Calculated values of density, minimum direct gap and mean nearest-neighbour distance for crystals of three elements

For 9 crystals of three elements, the density, minimum direct gap and mean nearest-neighbour distance were calculated with optB88-vdW using CP2K. The results are given in the table below. The values of mean atomic mass were taken from the formulas and were not part of the computed results.

```
crystal,structure,mean atomic mass (u),density (g/cm³),minimum direct gap (eV),mean nearest-neighbour distance (Å)
Ti3GeO8,P2/m,28.69,4.6,1.54,1.943
Si3Ge2C5,P3m1,28.96,4.3,3.44,1.917
NaCuO2,C2/m,29.63,4.1,1.06,1.997
Li2BrCl,P3m1,32.31,2.4,5.03,2.406
HfTi3O8,C222,37.51,5.1,2.21,1.951
ScAgO2,R-3m,46.21,5.5,3.01,2.112
Hf3GeO8,Immm,61.34,8.6,2.11,1.996
WMoS4,Cm,68.01,6.2,1.64,2.419
SnPSe3,C2/m,77.32,4.4,0.50,2.405
```

Crystals with a higher mean atomic mass generally had a larger mean nearest-neighbour distance, although the trend was not strict. The trend was broken by Hf3GeO8 and Li2BrCl: although the mean atomic mass was higher for Hf3GeO8 (61.34 u) than for Li2BrCl (32.31 u), the mean nearest-neighbour distance of Hf3GeO8 was smaller, at 1.996 Å against 2.406 Å. The largest mean nearest-neighbour distance in the set belonged to WMoS4, at 2.419 Å, while Si3Ge2C5 had the smallest mean nearest-neighbour distance, at 1.917 Å.